**Values of mean nearest-neighbour distance, surface energy and work function for films that contain phosphorus**

Each of the 6 films that contain phosphorus below is given with its mean nearest-neighbour distance, surface energy and work function. These were calculated with PBEsol in GPAW.

```json
[
  {"crystal": "SrSnP(100)", "crystal structure": "P4/nmm", "film": "10.8 Å", "mean nearest-neighbour distance (Å)": 2.6319, "surface energy (J/m²)": 0.744, "work function (eV)": 3.5},
  {"crystal": "ZrCu2P2(0001)", "crystal structure": "P-3m1", "film": "18.3 Å", "mean nearest-neighbour distance (Å)": 2.3342, "surface energy (J/m²)": 0.799, "work function (eV)": 4.6},
  {"crystal": "Nb2AsP(010)", "crystal structure": "Imm2", "film": "5.1 Å", "mean nearest-neighbour distance (Å)": 2.4968, "surface energy (J/m²)": 2.799, "work function (eV)": 4.5},
  {"crystal": "TaNbP4(010)", "crystal structure": "Cm", "film": "9.7 Å", "mean nearest-neighbour distance (Å)": 2.4034, "surface energy (J/m²)": 2.133, "work function (eV)": 4.5},
  {"crystal": "NbP(100)", "crystal structure": "I4_1md", "film": "10.0 Å", "mean nearest-neighbour distance (Å)": 2.4626, "surface energy (J/m²)": 2.972, "work function (eV)": 4.6},
  {"crystal": "YP(001)", "crystal structure": "rock salt", "film": "16.8 Å", "mean nearest-neighbour distance (Å)": 2.7722, "surface energy (J/m²)": 0.848, "work function (eV)": 4.2}
]
```

The mean nearest-neighbour distance and the work function tend to run opposite. A larger mean nearest-neighbour distance usually comes with a smaller work function. Compare NbP(100) and TaNbP4(010). The mean nearest-neighbour distance is larger for NbP(100) (2.4626 Å) than for TaNbP4(010) (2.4034 Å). The work function is larger for NbP(100) (4.6 eV) than for TaNbP4(010) (4.5 eV). The 3 crystals that contain niobium have a mean work function of 4.5 eV. The rest average 4.1 eV.